Computed work function and density of states near the Fermi level for films that contain ruthenium

The values in the table below are the work function and density of states near the Fermi level of 10 films that contain ruthenium, calculated with r2SCAN using VASP 6.6.1. The crystal structures themselves had been relaxed beforehand with LDA.

| crystal | crystal structure | film | work function (eV) | DOS within 0.2 eV of the Fermi level (states/eV per atom) |
|---|---|---|---|---|
| Al6NiRu(11-20) | P-6m2 | 8.4 Å | 4.502 | 0.29 |
| NbAlRu2(110) | Heusler | 8.6 Å | 4.475 | 0.49 |
| Pt2IrRuSi4(100) | – | 7 Å, Ru at the surface | 4.816 | 0.50 |
| TiAl2Ru3(110) | – | 12 Å, Ti at the surface | 4.752 | 0.59 |
| ZrAl2Ru3(110) | – | 12 Å, Zr at the surface | 4.456 | 0.74 |
| ScRuGe(10-10) | P-62m | 5.9 Å | 3.887 | 0.75 |
| AlRu(110) | – | 12 Å, Al at the surface | 4.751 | 0.84 |
| MgAl2Ru3(110) | – | 12 Å, Mg at the surface | 3.968 | 1.00 |
| RhRu2(001) | C2/c | 10.6 Å | 5.139 | 1.15 |
| Co4Ru3(100) | C2/m | 4.1 Å | 4.816 | 2.08 |

In this set of crystals, knowing the work function tells you little about the density of states near the Fermi level. No crystal in the table has a work function above that of RhRu2(001), which is 5.139 eV, or below that of ScRuGe(10-10), which is 3.887 eV.